Calculated values of volume per atom, minimum optical phonon frequency, minimum direct gap and lattice parameter c are given below for 6 crystals of space group I-42d that contain selenium. All were obtained with PBE in GPAW 26.7.0.

```
crystal,volume per atom (Å³),min. optical phonon at Γ (cm⁻¹),minimum direct gap (eV),c (Å)
SiSe2,27.503,62,2.49,9.22
GeSe2,29.360,47,1.68,9.65
HfSe2,35.603,43,2.25,10.90
ZrSe2,35.640,42,1.99,11.03
SnSe2,34.288,34,1.30,10.46
AlAgSe2,25.277,28,1.09,11.13
```

Of the crystals listed, AlAgSe2 has the largest lattice parameter c, at 11.13 Å, and SiSe2 the smallest, at 9.22 Å. Crystals with a larger lattice parameter c tend to have a lower minimum optical phonon frequency, though not without exceptions. One departure from this is found for HfSe2 compared with SnSe2. The lattice parameter c is larger for HfSe2 (10.90 Å against 10.46 Å), but the minimum optical phonon frequency is higher (43 cm⁻¹ against 34 cm⁻¹).